The table below lists the maximum zone-centre phonon frequency without LO shift, density and minimum optical phonon frequency of 14 crystals that contain titanium. I calculated all values with SevenNet-0 in SevenNet.

| crystal | structure | max. phonon at Γ, no LO shift (cm⁻¹) | density (g/cm³) | min. optical phonon at Γ (cm⁻¹) |
|---|---|---|---|---|
| TiAlCoCu | P4mm | 290.56 | 6.2 | 127 |
| Ti3Mo2 | R-3m | 175.60 | 6.9 | 82 |
| TiTaCo2 | Pmm2 | 205.73 | 10.4 | 43 |
| TiTaW2 | Heusler | 184.68 | 15.0 | 38 |
| MgHf2Ti | Pmm2 | 211.36 | 8.5 | 28 |
| TiSi2O6 | C222 | 1128.98 | 2.3 | -28 |
| ZrTiSn2O6 | P4mm | 784.88 | 5.5 | -52 |
| TiTaNbN3 | Imm2 | 455.36 | 9.5 | -121 |
| TiSnPb2O6 | Fm-3m | 765.83 | 8.5 | -137 |
| Sr3HfTi2O9 | P4/mmm | 760.07 | 5.8 | -195 |
| HfTi2PbO6 | P4/mmm | 761.39 | 8.1 | -206 |
| Ba3Ti2RuO9 | P4/mmm | 585.44 | 6.3 | -209 |
| LaTiSeO2 | P4/mmm | 334.08 | 6.0 | -254 |
| SrTiAl2O6 | R32 | 827.27 | 4.6 | -310 |

No crystal in the table has a density above that of TiTaW2 (15.0 g/cm³) or below that of TiSi2O6 (2.3 g/cm³). I see a tendency for density and maximum zone-centre phonon frequency without LO shift to move in opposite directions, with some exceptions. Not every pair fits. The maximum zone-centre phonon frequency without LO shift of TiSnPb2O6 is higher than that of LaTiSeO2 (765.83 cm⁻¹ against 334.08 cm⁻¹), although the density of TiSnPb2O6 is higher (8.5 g/cm³ against 6.0 g/cm³). If I take only the 3 crystals that contain tantalum, the mean density is 11.6 g/cm³. Without them it is 6.2 g/cm³. Negative numbers in the phonon table are how imaginary frequencies are written, and an imaginary frequency tells us that the structure is not stable in this form.